The values in the table come from MACE-MPA-0 calculations in MACE 0.3.16 and give the mean nearest-neighbour distance and density of 13 crystals that contain yttrium. We take the mean atomic mass directly from the formula rather than from the calculations.

| crystal | structure | mean nearest-neighbour distance (Å) | density (g/cm³) | mean atomic mass (u) |
|---|---|---|---|---|
| CaY | CsCl type | 3.617 | 2.94 | 64.5 |
| Y2Sc2AlInP6 | P2/m | 2.701 | 4.04 | 49.6 |
| Y2Sc4O9 | R3 | 2.116 | 4.53 | 33.4 |
| YAlNi | P-62m | 2.695 | 5.27 | 58.2 |
| YAgO2 | P6_3/mmc | 2.142 | 5.53 | 57.2 |
| Ba2YCu3O6 | P4/mmm | 2.097 | 5.84 | 54.2 |
| Y2TaNbO8 | Pnc2 | 1.996 | 6.09 | 48.3 |
| LaY2N3 | P-3m1 | 2.504 | 6.19 | 59.8 |
| YSc2In2N5 | Cm | 2.276 | 6.22 | 47.8 |
| LaYGa2O6 | R32 | 2.060 | 6.53 | 46.3 |
| YCo3B2 | P6/mmm | 2.217 | 7.34 | 47.9 |
| LuYN2 | P-3m1 | 2.413 | 8.58 | 73.0 |
| YZrHf2 | P-6m2 | 3.175 | 9.04 | 134.3 |

The mean nearest-neighbour distance ranges from 1.996 Å for Y2TaNbO8 to 3.617 Å for CaY. In most cases, a crystal with a higher mean atomic mass also has a larger mean nearest-neighbour distance. Compared with YSc2In2N5, Ba2YCu3O6 has a higher mean atomic mass, 54.2 u against 47.8 u, but a mean nearest-neighbour distance that is smaller, 2.097 Å against 2.276 Å.